Hydrogen interstitials: defect formation energy and maximum shift of a host atom

The table below lists the defect formation energy and maximum shift of a host atom of 7 hydrogen interstitials, all calculated with MACE-MPA-0 in MACE.

\begin{tabular}{lrrrr}
\hline
crystal & crystal structure & defect & defect formation energy (eV) & max. shift of a host atom (Å) \\
\hline
SrPt2 & cubic Laves & H interstitial, cell of 25 atoms & 0.18 & 0.13 \\
NiPt & P4/mmm & H interstitial, cell of 33 atoms & 0.18 & 0.06 \\
Zr2NiPdSn2 & R3m & H interstitial, cell of 25 atoms & 0.33 & 0.11 \\
GaBO3 & R-3c & H interstitial, cell of 41 atoms & 0.36 & 0.19 \\
Zn3Hg2S5 & R3m & H interstitial, cell of 31 atoms & 0.76 & 0.85 \\
ZnCdTe2 & P3m1 & H interstitial, cell of 37 atoms & 1.18 & 0.69 \\
Si7SnC8 & F-43m & H interstitial, cell of 33 atoms & 1.75 & 0.21 \\
\hline
\end{tabular}

As a rule of thumb, the maximum shift of a host atom tends to be larger where the defect formation energy is higher. There are exceptions. The H interstitial in Si7SnC8 goes against this: its defect formation energy is higher than that of the H interstitial in Zn3Hg2S5 (1.75 eV against 0.76 eV), yet its maximum shift of a host atom is smaller (0.21 Å against 0.85 Å). Of all the crystals in the table, the H interstitial in Zn3Hg2S5 has the largest maximum shift of a host atom at 0.85 Å, while the H interstitial in NiPt has the smallest maximum shift of a host atom at 0.06 Å.

Each defect is neutral, and its energy assumes that atoms are exchanged with the pure elements.